## Data set on crystals that contain antimony: Poisson's ratio and effective hole mass

The table below lists the Poisson's ratio and effective hole mass of 19 crystals that contain antimony, as calculated with PBEsol in GPAW.

```
crystal         structure  Poisson's ratio  hole mass (mₑ)
Ca3SbN              Pm-3m           0.1687            0.15
Li9BiSb2             Immm           0.1891            0.26
CaLiSb             P4/nmm           0.2088            0.27
GaBSbAs               R3m           0.2211            0.15
KLi2Sb            Heusler           0.2364            0.23
CsMgSb             P4/nmm           0.2382            0.49
LiZnSb       half-Heusler           0.2449            0.11
Ca2Mg3CdSb4            Cm           0.2460            0.19
AlGa2SbAs2           Imm2           0.2664            0.09
Al2GaInSb4             Cm           0.2682            0.08
LiSbS2              P-3m1           0.2701            0.66
Al5Sb2As3            Imm2           0.2703            0.31
Al4Sb3As            P-43m           0.2716            0.18
Al3InSb2As2          Amm2           0.2755            0.11
Al2SbP              P-4m2           0.2755            0.24
ZnAlSbTe              R3m           0.2808            0.19
Ca2MgCd3Sb4            Cm           0.2808            0.16
InAlSb2             P-4m2           0.2834            0.09
Na2LiSb            P6_3mc           0.3578            0.26
```

Of the crystals listed, Na2LiSb has the highest Poisson's ratio, 0.3578, and Ca3SbN has the lowest Poisson's ratio, 0.1687. Within this set, the effective hole mass cannot be inferred from the Poisson's ratio in any clear way. A comparison of AlGa2SbAs2 and LiSbS2 shows that a similar Poisson's ratio (0.2664, 0.2701) does not imply a similar effective hole mass (0.09 mₑ, 0.66 mₑ). Calculations of this kind do not show whether all of these crystals can be made, and some of them exist only on paper.